For 11 crystals of three elements, the volume per atom, density and formation energy were computed at the PBEsol level with VASP. The results are collected in the table.

| crystal | structure | volume per atom (Å³) | density (g/cm³) | formation energy (eV/atom) |
|---|---|---|---|---|
| LaZn3Pt2 | P6/mmm | 17.704 | 11.337 | -0.699 |
| PdPt7Se8 | Pm | 19.474 | 11.212 | -0.286 |
| HfTiN2 | P4/nmm | 10.455 | 10.100 | -1.941 |
| Ta2CuO6 | Cmmm | 11.362 | 8.468 | -2.321 |
| Al2Co2Cu | I4/mmm | 11.834 | 6.605 | -0.270 |
| Ti2NbN3 | Pmmn | 9.719 | 6.568 | -1.713 |
| GaB3Sb4 | P-43m | 20.340 | 6.013 | 0.382 |
| ZrGe3O8 | C2/m | 10.237 | 5.909 | -2.148 |
| Mg3Zn4O7 | R3m | 11.866 | 4.462 | -1.998 |
| Al4CuAg | P4/mmm | 17.337 | 4.459 | 0.065 |
| Si5GeN8 | Pm | 10.773 | 3.580 | -1.077 |

Where the volume per atom is larger, the formation energy is, as a rule, higher too. An exception is formed by Ta2CuO6 and Ti2NbN3: the volume per atom of Ta2CuO6 (11.362 Å³) is larger than that of Ti2NbN3 (9.719 Å³), yet its formation energy (-2.321 eV/atom) is lower than that of Ti2NbN3 (-1.713 eV/atom). The formation energy is -0.270 eV/atom for Al2Co2Cu and -1.998 eV/atom for Mg3Zn4O7, a clear difference, even though the volume per atom is almost the same (11.834 Å³ and 11.866 Å³). Among the crystals listed, GaB3Sb4 has the highest formation energy, at 0.382 eV/atom, and Ta2CuO6 the lowest, at -2.321 eV/atom. The mean formation energy amounts to -2.156 eV/atom among the 3 crystals that contain oxygen and to -0.692 eV/atom among the rest.